The table below lists the Debye temperature, Poisson's ratio, Young's modulus and longitudinal speed of sound of 13 crystals of three elements. All values were calculated with MACE-MPA-0 in MACE.

<table>
<tr><th>crystal</th><th>structure</th><th>elastic Debye temperature (K)</th><th>Poisson's ratio</th><th>Young's modulus (GPa)</th><th>longitudinal speed of sound (km/s)</th></tr>
<tr><td>AlInBi2</td><td>R-3m</td><td>131.2</td><td>0.375</td><td>31.77</td><td>2.7</td></tr>
<tr><td>CdPb3S4</td><td>Pm-3m</td><td>210.7</td><td>0.293</td><td>62.99</td><td>3.5</td></tr>
<tr><td>Ge4Te3S</td><td>Pm-3m</td><td>271.6</td><td>0.241</td><td>83.51</td><td>4.1</td></tr>
<tr><td>TiCo2Sn</td><td>Heusler</td><td>341.7</td><td>0.360</td><td>138.92</td><td>5.2</td></tr>
<tr><td>CdSnO3</td><td>R32</td><td>368.1</td><td>0.346</td><td>127.31</td><td>5.4</td></tr>
<tr><td>Al8CoCu3</td><td>C222</td><td>415.3</td><td>0.337</td><td>108.93</td><td>6.1</td></tr>
<tr><td>Ti2AlCu</td><td>Pmmm</td><td>415.4</td><td>0.316</td><td>127.56</td><td>6.0</td></tr>
<tr><td>RhIrO4</td><td>Cmmm</td><td>429.1</td><td>0.349</td><td>198.05</td><td>5.9</td></tr>
<tr><td>ZrCoO3</td><td>R-3</td><td>473.8</td><td>0.337</td><td>154.19</td><td>6.6</td></tr>
<tr><td>MgZnO2</td><td>P-6m2</td><td>486.9</td><td>0.348</td><td>127.61</td><td>6.8</td></tr>
<tr><td>Al2CuRu</td><td>P4/mmm</td><td>507.9</td><td>0.265</td><td>227.25</td><td>6.4</td></tr>
<tr><td>GeSn3O8</td><td>P2/m</td><td>548.6</td><td>0.284</td><td>237.16</td><td>6.9</td></tr>
<tr><td>Si3SnC4</td><td>P-43m</td><td>742.4</td><td>0.229</td><td>285.43</td><td>8.6</td></tr>
</table>

On the whole, the crystals with the higher Debye temperature are also those with the higher Young's modulus. The tendency does not hold for Al8CoCu3 and TiCo2Sn. Although the Debye temperature is higher for Al8CoCu3, at 415.3 K compared with 341.7 K, its Young's modulus of 108.93 GPa is lower than the 138.92 GPa of TiCo2Sn. Of all crystals in the table, Si3SnC4 has the highest Young's modulus, at 285.43 GPa. The lowest Young's modulus belongs to AlInBi2, at 31.77 GPa. The 4 crystals that contain tin have a mean Young's modulus of 197.20 GPa. The others average 124.65 GPa.